Values of elastic constant C44 and density for 12 crystals that contain silver are given below. They were calculated with GPAW at the PBEsol level.

| crystal | structure | C44 (GPa) | density (g/cm³) |
|---|---|---|---|
| AgNO3 | R3m | 1 | 4.669 |
| NaAg | CsCl type | 25 | 5.109 |
| TiAg4S4 | I-42m | 4 | 5.345 |
| KCu6AgO4 | R-3m | 2 | 5.409 |
| GaAgSe2 | P-4m2 | 24 | 5.696 |
| Mg2CdAg | Heusler | 51 | 5.925 |
| LiAlAg2 | Heusler | 64 | 6.799 |
| KAg2Sb | Heusler | 13 | 6.945 |
| LaAg | CsCl type | 24 | 7.736 |
| Ag3As | Cu3Au type | 37 | 9.723 |
| Ag3Pd | P-6m2 | 32 | 11.117 |
| Ta7Ag | Im-3m | 77 | 16.350 |

The density and the elastic constant C44 tend to increase together in this table. The tendency does not hold for KAg2Sb and NaAg. Here KAg2Sb has the higher density, 6.945 g/cm³ against 5.109 g/cm³, but a lower elastic constant C44, 13 GPa against 25 GPa. Another case is LaAg compared with Mg2CdAg. LaAg has the higher density of the two, 7.736 g/cm³, while Mg2CdAg has 5.925 g/cm³. However, the elastic constant C44 of LaAg is 24 GPa, which is lower than the value for Mg2CdAg, 51 GPa.